We consider here 8 point defects in crystals that contain indium, whose maximum shift of a host atom, maximum gap near the Fermi level and outward shift of the neighbours were computed with PBEsol in Quantum ESPRESSO 7.5 and are listed in the table that follows.

| crystal | crystal structure | defect | max. shift of a host atom (Å) | max. gap near the Fermi level (eV) | mean outward shift of neighbours (Å) |
|---|---|---|---|---|---|
| InTe | – | Te vacancy, sheet, cell of 35 atoms | 0.477 | 0.669 | −0.4 |
| Al2GaInN4 | P-42m | N vacancy, cell of 31 atoms | 0.382 | 2.373 | 0.0 |
| Sc4InN5 | C2/m | Sc vacancy (site 2 of 2), cell of 29 atoms | 0.161 | 1.073 | 0.2 |
| Al3InN4 | Pm-3m | Al-on-In antisite, cell of 32 atoms | 0.113 | 2.024 | −0.1 |
| Sc5InN6 | P-3m1 | In-on-Sc antisite (site 1 of 3), cell of 36 atoms | 0.082 | 0.418 | 0.1 |
| Y2Sc2InN5 | R3m | Sc-on-Y antisite (site 2 of 2), cell of 30 atoms | 0.081 | 0.544 | −0.1 |
| InTlSe2 | I4/mcm | Tl-on-In antisite, cell of 32 atoms | 0.078 | 0.301 | 0.1 |
| InTlS2 | R-3m | In-on-Tl antisite, cell of 28 atoms | 0.014 | 0.302 | 0.0 |

The extremes of maximum gap near the Fermi level are found in the N vacancy in Al2GaInN4 (2.373 eV) and the Tl-on-In antisite in InTlSe2 (0.301 eV). In most cases, the crystal with the larger maximum gap near the Fermi level of a given pair is also the one with the larger maximum shift of a host atom. Compare the Al-on-In antisite in Al3InN4 with the Te vacancy in InTe. With 2.024 eV against 0.669 eV, the Al-on-In antisite in Al3InN4 has a larger maximum gap near the Fermi level, yet its maximum shift of a host atom of 0.113 Å is smaller than the 0.477 Å of the Te vacancy in InTe. Those crystals that contain nitrogen, 5 in number, average 1.286 eV in maximum gap near the Fermi level, whereas the rest average 0.424 eV.